For 6 crystals of space group P1 that contain oxygen, the density and band gap were calculated with r2SCAN using the unnamed code, and the results are given below. The column of mean atomic mass is derived from the formula alone and involves no calculation.

```
crystal        density (g/cm³)  mean atomic mass (u)  band gap (eV)
Pb2BiSb3S6O6             6.047                 70.95            0.8
Ba3SrMo4O16              4.860                 47.47            4.4
TaAlO4                   6.036                 45.32            4.2
HfSiGe4Sn2O16            4.221                 41.27            3.7
LaYSiGeO7                4.665                 40.05            5.0
YScSiGeO7                4.146                 31.51            5.3
```

At 5.3 eV, the band gap of YScSiGeO7 is the largest in the table. The smallest is that of Pb2BiSb3S6O6, at 0.8 eV. Crystals with a higher mean atomic mass mostly have a smaller band gap. Compare Ba3SrMo4O16 and HfSiGe4Sn2O16: the mean atomic mass is 47.47 u for Ba3SrMo4O16 and 41.27 u for HfSiGe4Sn2O16, while the band gap is 4.4 eV and 3.7 eV. So the crystal with the higher mean atomic mass here has the larger band gap. The 3 crystals that contain germanium have a mean band gap of 4.7 eV, the others one of 3.1 eV.